The table below lists the c-axis product of resistivity and mean free path and Drude plasma energy of 8 crystals of two elements, calculated with LDA in FLEUR. Structural relaxation was done separately, with PBE, prior to the calculations reported here. The mean atomic mass needs no calculation of this kind, since it is fixed by the formula of each crystal.

```
crystal           mean atomic mass (u)  c-axis product of resistivity and mean free path (×10⁻¹⁶ Ω m²)  Drude plasma energy (eV)
RhIr (P4/mmm)                      148                                                            3.88                      9.61
InSn (P4/mmm)                      117                                                            7.53                      9.67
AlAg (P4/mmm)                       67                                                            8.59                      8.56
SnPb (P4/mmm)                      163                                                            9.05                      8.85
NiCu (P4/mmm)                       61                                                            9.10                      5.63
CaAg (CsCl type)                    74                                                            9.41                      6.29
AgPd (P4/mmm)                      107                                                           12.38                      6.54
ZrHf (WC type)                     135                                                           13.74                      3.78
```

The Drude plasma energy ranges from 3.78 eV for ZrHf to 9.67 eV for InSn. Sorting the table by c-axis product of resistivity and mean free path shows the Drude plasma energy changing in the opposite direction in most cases, if not in all. Among the crystals that break the pattern are AgPd and NiCu, where a larger c-axis product of resistivity and mean free path for AgPd (12.38 ×10⁻¹⁶ Ω m² against 9.10 ×10⁻¹⁶ Ω m²) goes with a higher Drude plasma energy (6.54 eV against 5.63 eV). With a c-axis product of resistivity and mean free path of 9.05 ×10⁻¹⁶ Ω m² for SnPb and 9.10 ×10⁻¹⁶ Ω m² for NiCu, the two are close in this respect, whereas the Drude plasma energy is 8.85 eV for SnPb and 5.63 eV for NiCu.